**The minimum direct gap, ionisation energy and electron affinity of films that contain lead**

For 9 films that contain lead we tabulate the minimum direct gap, ionisation energy and electron affinity. These are computed results, obtained with LDA using GPAW 26.7.0. Structural relaxation was carried out earlier with rev-vdW-DF2 and not repeated for these calculations.

| crystal | film | minimum direct gap (eV) | ionisation energy (eV) | electron affinity (eV) |
|---|---|---|---|---|
| GePb2Se3(110) | 13 Å, Ge at the surface | 0.47 | 5.46 | 4.99 |
| ZnPbS2(110) | 8 Å, Zn at the surface | 0.74 | 5.78 | 5.43 |
| SnPb2Se3(110) | 13 Å, Sn at the surface | 0.74 | 5.19 | 4.49 |
| PbSe(110) | 13 Å, Pb at the surface | 0.79 | 4.96 | 4.19 |
| GePbS2(110) | 8 Å, Ge at the surface | 0.83 | 5.53 | 4.77 |
| PbSnS2(110) | 8 Å, Sn at the surface | 1.22 | 5.20 | 4.13 |
| PbS(110) | 8 Å, Pb at the surface | 1.29 | 4.89 | 3.68 |
| Pb2BrCl3(001) | 9 Å, Br at the surface | 3.28 | 6.52 | 3.54 |
| Pb2Cl3F(001) | 9 Å, F at the surface | 3.76 | 6.41 | 2.72 |

There is a tendency, rather than a strict rule, for a larger electron affinity to accompany a smaller minimum direct gap. One case running against this is ZnPbS2(110), whose electron affinity (5.43 eV) exceeds that of GePb2Se3(110) (4.99 eV) while its minimum direct gap (0.74 eV) is larger than that of GePb2Se3(110) (0.47 eV).